### Maximum shift of a host atom and outward shift of the neighbours of gallium vacancies in crystals that contain nitrogen

This table covers 10 gallium vacancies in crystals that contain nitrogen. Listed are maximum shift of a host atom and outward shift of the neighbours, calculated at the PBE level with VASP.

```
crystal      crystal structure                                      defect  max. shift of a host atom (Å)  mean outward shift of neighbours (Å)
Ga4PN3                    P3m1  Ga vacancy (site 2 of 4), cell of 31 atoms                            0.5                                  0.16
ScGaN2                    Pmmn                Ga vacancy, cell of 31 atoms                            0.2                                  0.12
GaAl3N4                   R-3m                Ga vacancy, cell of 31 atoms                            0.1                                  0.08
Ga4In2As3N3               P3m1  Ga vacancy (site 4 of 4), cell of 35 atoms                            0.8                                  0.75
Al2Ga2AsN3                P3m1  Ga vacancy (next to 4 N), cell of 31 atoms                            0.8                                  0.01
Sc2GaInN4                 Cmmm                Ga vacancy, cell of 31 atoms                            0.2                                  0.18
GaAlN2                    P3m1  Ga vacancy (site 1 of 2), cell of 31 atoms                            0.2                                  0.19
AlGa3InN5                   Cm  Ga vacancy (site 3 of 3), cell of 29 atoms                            0.2                                  0.23
AlGaIn2N4                I-42m                Ga vacancy, cell of 31 atoms                            0.4                                  0.43
Al3Ga3As5N                Pmm2  Ga vacancy (site 1 of 3), cell of 23 atoms                            0.3                                  0.05
```

In this table, outward shift of the neighbours and maximum shift of a host atom show no clear relation.